Table of mean nearest-neighbour distance, density and band gap for crystals that contain germanium

Listed below are 14 crystals that contain germanium together with their mean nearest-neighbour distance, density and band gap, as obtained from calculations with TM in VASP 6.6.1.

| crystal | structure | mean nearest-neighbour distance (Å) | density (g/cm³) | band gap (eV) |
|---|---|---|---|---|
| Ge3PbTe4 | Pm-3m | 3.0351 | 6.95 | 0.0 |
| CaAg2Ge2 | I4/mmm | 2.6530 | 6.72 | 0.0 |
| Ta6Si2Ge | P-62m | 2.6225 | 13.73 | 0.0 |
| MoSiGe | F222 | 2.5856 | 7.75 | 0.0 |
| Ti6Si2Ge | P-62m | 2.5842 | 4.90 | 0.0 |
| TaSiGe | F222 | 2.5760 | 10.35 | 0.0 |
| CaCu2Ge2 | I4/mmm | 2.5596 | 6.17 | 0.0 |
| Mo6Si2Ge | P-62m | 2.5575 | 8.82 | 0.0 |
| CaNi2Ge2 | I4/mmm | 2.4961 | 6.27 | 0.0 |
| SiGe | zinc blende | 2.3902 | 3.98 | 0.5 |
| Ge3C | P3m1 | 2.1159 | 5.67 | 0.0 |
| TiGeO3 | cubic perovskite | 2.0934 | 4.84 | 2.0 |
| Si2GeC | P-4m2 | 2.0550 | 3.96 | 0.0 |
| Si4GeC3 | P-43m | 1.9851 | 3.67 | 0.0 |

Of all crystals listed, Ta6Si2Ge shows the highest density (13.73 g/cm³). At the other end of the range stands Si4GeC3, with 3.67 g/cm³. The density and the mean nearest-neighbour distance show a broad tendency to go together. Crystals with a higher density mostly also have a larger mean nearest-neighbour distance. A counterexample is provided by TaSiGe and CaAg2Ge2. The former has the higher density, 10.35 g/cm³ as opposed to 6.72 g/cm³, but the smaller mean nearest-neighbour distance, 2.5760 Å as opposed to 2.6530 Å. For the rest of the table the mean density is 7.32 g/cm³, whereas for the 3 crystals that contain carbon it is 4.43 g/cm³.